## Table of density and mean nearest-neighbour distance: crystals of space group P-6m2

The density and mean nearest-neighbour distance of 13 crystals of space group P-6m2 were computed with UPET, using PET-OMat-S, and are shown in the following table. The mean atomic mass is given by the formula of each crystal and was not computed.

```
crystal,density (g/cm³),mean nearest-neighbour distance (Å),mean atomic mass (u)
YHSe,5.577,2.47,56
HfNi6Si3Ge3,8.228,2.43,64
W2SiGe,12.554,2.54,117
Ce2NiSi3,6.104,2.58,71
Ag2AuSn,11.048,2.94,133
WMo3N4,10.813,2.17,66
SrCdGe,5.324,2.95,91
InAu2Bi,11.988,2.86,179
TiZnIn2N4,6.072,2.07,50
LuSc2AlO6,5.284,2.02,39
BaAl9FeNi,3.758,2.53,41
Pb6TeSe5,6.420,3.05,147
Co4NiGe,8.902,2.32,61
```

No crystal in the table exceeds the mean nearest-neighbour distance of Pb6TeSe5, which is 3.05 Å, and none falls below that of LuSc2AlO6, which is 2.02 Å. Crystals with a larger mean nearest-neighbour distance mostly have a higher mean atomic mass as well. The tendency does not hold for BaAl9FeNi and WMo3N4. With 2.53 Å against 2.17 Å, BaAl9FeNi has the larger mean nearest-neighbour distance, but with 41 u against 66 u, its mean atomic mass is lower.